The table lists 9 crystals that contain magnesium together with their density of states near the Fermi level and shear modulus. All values were calculated with r2SCAN in the unnamed code.

| crystal | structure | DOS within 0.2 eV of the Fermi level (states/eV per atom) | shear modulus (GPa) |
|---|---|---|---|
| LuMg3 | Cu3Au type | 0.70 | 14.17 |
| MgB2 | P6/mmm | 0.22 | 127.32 |
| Mg2ZnAg | Heusler | 0.26 | 29.28 |
| MgAu | CsCl type | 0.26 | 32.55 |
| Mg2AsH | P4/mmm | 0.03 | 45.36 |
| SrMgSi | P-6m2 | 0.28 | 25.66 |
| LaMg2 | cubic Laves | 0.79 | 21.52 |
| MgCu2 | P6/mmm | 0.33 | 40.61 |
| MgZr2IN3 | P4/mmm | 0.22 | 56.11 |

MgB2 has the highest shear modulus in the table, 127.32 GPa. At the other end, LuMg3 has the lowest shear modulus, 14.17 GPa. On the whole, a higher shear modulus goes with a lower density of states near the Fermi level in this table. A few crystals may not follow this. Not every pair fits. Compare MgCu2 (shear modulus 40.61 GPa, density of states near the Fermi level 0.33 states/eV per atom) with Mg2ZnAg (shear modulus 29.28 GPa, density of states near the Fermi level 0.26 states/eV per atom). The shear modulus is higher for MgCu2, and yet the density of states near the Fermi level is higher.